### Calculated work function and mean nearest-neighbour distance of films that contain silicon

Runs with PBEsol in the unnamed plane-wave code give the work function and mean nearest-neighbour distance of 17 films that contain silicon shown below.

```
crystal,crystal structure,film,work function (eV),mean nearest-neighbour distance (Å)
CuSiAsS(11-20),R3m,5.6 Å,5.199,2.2138
Ni8PtSi2Ge(010),–,"10 Å, Pt at the surface",4.996,2.3084
IrRuSiGe(110),P4mm,8.2 Å,4.977,2.4989
WMoSi4(110),Imma,7.8 Å,4.874,2.4625
Pt2SiGe(100),Pmn2_1,5.5 Å,4.851,2.4048
CoIrSiGe(001),P2_1,14.1 Å,4.802,2.3503
TiSi2(110),Fddd,6.2 Å,4.721,2.4030
WSi2(11-20),P6_222,5.3 Å,4.702,2.5175
NiSi2(111),–,"12 Å, Si at the surface",4.593,2.3111
Si2GeC(11-20),R3m,8.5 Å,4.545,2.0653
ZrTiSi4(010),Amm2,9.0 Å,4.431,2.4996
TiTaSi2Ge2(100),C2,8.5 Å,4.322,2.5551
SiSn2Pb(11-20),R3m,4.5 Å,4.298,2.7620
MoSi2(110),I4/mmm,9.0 Å,4.259,2.5356
TiNbSi4(110),F222,4.1 Å,4.194,2.4854
Ta2Si(101),–,"10 Å, Si at the surface",4.073,2.5655
Zr2SiGe(100),Pmn2_1,5.7 Å,3.793,2.5779
```

Of all entries, Si2GeC(11-20) shows the smallest mean nearest-neighbour distance, 2.0653 Å, and SiSn2Pb(11-20) the largest mean nearest-neighbour distance, 2.7620 Å. Across the table, mean nearest-neighbour distances and work functions mostly move in opposite directions. Not every pair follows the rule. The mean nearest-neighbour distance of IrRuSiGe(110) is larger than that of Si2GeC(11-20), 2.4989 Å against 2.0653 Å, yet its work function, 4.977 eV, is larger than that of Si2GeC(11-20), 4.545 eV.